**Densities of states near the Fermi level of crystals of four elements, calculated**

The table gives densities of states near the Fermi level of 14 crystals of four elements. These are calculated values, obtained with vdW-DF-C09 in SIESTA 5.4.2. Structures were not relaxed in these runs. They had been relaxed earlier with PBEsol. The calculations do not give the mean atomic mass. The formula fixes it.

\begin{tabular}{lrrr}
\hline
crystal & structure & DOS within 0.2 eV of the Fermi level (states/eV per atom) & mean atomic mass (u) \\
\hline
MnCoPdPt & P4mm & 0.928 & 103.8 \\
FeCoNiPt & P2/m & 0.881 & 92.1 \\
TiVSiC & R3m & 0.795 & 34.7 \\
RbKCr2O3 & R-3m & 0.754 & 39.5 \\
ZrVSiC & R3m & 0.689 & 45.6 \\
HfVSiC & R3m & 0.689 & 67.4 \\
NbAlCN & P3m1 & 0.634 & 36.5 \\
FeRuSb2O6 & R3 & 0.617 & 49.6 \\
RbKCo2O3 & R-3m & 0.502 & 41.5 \\
ZnCuSn2O6 & R3 & 0.399 & 46.2 \\
La2ScFeO6 & P4/mmm & 0.397 & 47.5 \\
NbMoSi3C5 & P3m1 & 0.368 & 33.3 \\
CuAg4PdSn2 & Pm & 0.296 & 104.9 \\
MgPbSeC & R3m & 0.228 & 80.6 \\
\hline
\end{tabular}

Knowing the density of states near the Fermi level of a crystal in this table does not help predict its mean atomic mass. MnCoPdPt has the highest density of states near the Fermi level in the table, at 0.928 states/eV per atom. MgPbSeC has the lowest, at 0.228 states/eV per atom. For crystals that contain cobalt (3 of them), the average density of states near the Fermi level is 0.770 states/eV per atom. For the others it is 0.533 states/eV per atom.